The table lists the effective electron mass, mean nearest-neighbour distance, formation energy and minimum direct gap of 15 crystals of three elements, calculated with LDA in VASP 6.6.1.

| crystal | structure | electron mass (mₑ) | mean nearest-neighbour distance (Å) | formation energy (eV/atom) | minimum direct gap (eV) |
|---|---|---|---|---|---|
| Zn4Te3Se | P-43m | 0.09 | 2.51 | -0.44 | 1.0 |
| Mg4GeBr4 | P-43m | 0.10 | 2.71 | -0.92 | 0.6 |
| Al6Sb5As | P3m1 | 0.12 | 2.60 | -0.17 | 0.4 |
| MgZnSe2 | R3m | 0.12 | 2.45 | -0.93 | 1.6 |
| AuBS2 | I-42d | 0.24 | 2.06 | -0.21 | 1.7 |
| GaAlN2 | R-3m | 0.33 | 2.04 | -0.99 | 2.9 |
| Sc4InN5 | R-3m | 0.35 | 2.23 | -1.84 | 1.3 |
| Sn4SeS7 | R3m | 0.36 | 2.57 | -0.48 | 0.7 |
| LiAgCl2 | I4_1/amd | 0.37 | 2.50 | -1.25 | 3.2 |
| Rb3ICl2 | P-6m2 | 0.38 | 3.27 | -1.95 | 3.2 |
| Al3GaO6 | R3 | 0.40 | 1.86 | -3.18 | 5.2 |
| BaCa2Sb2 | P-3m1 | 0.48 | 3.18 | -1.09 | 1.3 |
| Lu2MgO4 | I4/mmm | 0.49 | 1.96 | -3.53 | 3.5 |
| GaNO4 | P3_121 | 0.53 | 1.45 | -0.97 | 4.4 |
| CaLi6Cl8 | Fm-3m | 1.23 | 2.54 | -2.12 | 6.0 |

The effective electron mass ranges from 0.09 mₑ for Zn4Te3Se to 1.23 mₑ for CaLi6Cl8. In most cases the effective electron mass is larger where the minimum direct gap is larger. MgZnSe2 deviates from this trend: its minimum direct gap (1.6 eV) exceeds that of Sn4SeS7 (0.7 eV), yet its effective electron mass (0.12 mₑ) is smaller than that of Sn4SeS7 (0.36 mₑ). GaAlN2 and BaCa2Sb2 also depart from the trend. GaAlN2 has the larger minimum direct gap (2.9 eV against 1.3 eV), but its effective electron mass is smaller than that of BaCa2Sb2 (0.33 mₑ against 0.48 mₑ).